## Table of minimum direct gaps for crystals that contain gallium

The table lists the minimum direct gaps of 11 crystals that contain gallium, calculated with LDA in GPAW 26.7.0. The column with the mean atomic mass follows from the formula alone.

```
crystal     structure  minimum direct gap (eV)  mean atomic mass (u)
Ba2YGaTe5      Cmc2_1                      0.3                   119
AlGa3Sb4         Amm2                      0.2                    90
AlGaSbAs         Pmm2                      0.3                    73
Ga2TlP3         I-4m2                      0.6                    73
GaAl3As4        P-4m2                      1.3                    56
GaInO3            R-3                      2.1                    47
Al3Ga3AsP5       P3m1                      1.4                    43
GaCu2BS4        I-42m                      0.7                    42
ScGaO3       P6_3/mmc                      3.0                    33
AlGaO3            R32                      4.3                    29
GaBN2           P-4m2                      3.5                    27
```

Crystals with a higher mean atomic mass mostly have a smaller minimum direct gap. The tendency fails for GaInO3 and GaCu2BS4. Although GaInO3 has the higher mean atomic mass, 47 u against 42 u, its minimum direct gap of 2.1 eV is larger than the 0.7 eV of GaCu2BS4. The mean minimum direct gap is 3.1 eV for the 3 crystals that contain oxygen and 1.0 eV for all others. Whether every crystal listed here can be synthesized is not established by these calculations. Some are known only as hypothetical structures.